Calculations with PBE+SOC in the unnamed code supplied the band gaps for the 6 crystals that contain tellurium listed here. The column for mean atomic mass stands apart from the others, since it is obtained from the formula alone.

```
crystal     structure  band gap (eV)  mean atomic mass (u)
Li2Te    antifluorite           2.24                 47.16
BeTe      zinc blende           1.73                 68.31
ZnTe      zinc blende           1.00                 96.49
NbTe2       CdI2 type           0.00                116.04
BaTe        rock salt           1.39                132.47
BiTe3             R3m           0.00                147.94
```

Where the band gap is larger, the mean atomic mass is generally lower. The tendency does not hold everywhere. For BaTe, the band gap is 1.39 eV, above the 1.00 eV of ZnTe, but the mean atomic mass of BaTe, 132.47 u, is higher than that of ZnTe, 96.49 u.